# Table: ionisation energy, minimum direct gap and electron affinity, films that contain oxygen

The table lists ionisation energy, minimum direct gap and electron affinity for 8 films that contain oxygen, all calculated with PBE0@PBE in GPAW 26.7.0. These calculations use geometries relaxed earlier with PBEsol.

| crystal | crystal structure | film | ionisation energy (eV) | minimum direct gap (eV) | electron affinity (eV) |
|---|---|---|---|---|---|
| HfSiO4(110) | I4_1/amd | 4.6 Å | 9.5 | 6.561 | 2.95 |
| Li4TaAlO6(010) | Amm2 | 10.3 Å | 6.8 | 6.184 | 0.83 |
| MgGeO3(10-11) | R-3 | 8.2 Å | 7.6 | 4.787 | 2.85 |
| Mg2CdO3(110) | I4/mmm | 6.7 Å | 6.1 | 4.487 | 2.55 |
| MgO(110) | rock salt | 13.4 Å | 6.4 | 4.452 | 1.92 |
| GaInO3(0001) | R-3 | 9.4 Å | 8.1 | 4.210 | 3.85 |
| SiGeO4(100) | Pmn2_1 | 7.0 Å | 8.7 | 3.667 | 5.08 |
| SnSiO4(100) | Pmn2_1 | 8.9 Å | 8.2 | 2.980 | 5.18 |

HfSiO4(110) has the largest minimum direct gap, at 6.561 eV. SnSiO4(100) has the smallest, at 2.980 eV. On the whole, crystals with a larger electron affinity have a smaller minimum direct gap, though not without exception. Against the trend, HfSiO4(110) has a minimum direct gap of 6.561 eV, larger than the 4.452 eV of MgO(110), even though its electron affinity of 2.95 eV is larger than the 1.92 eV of MgO(110).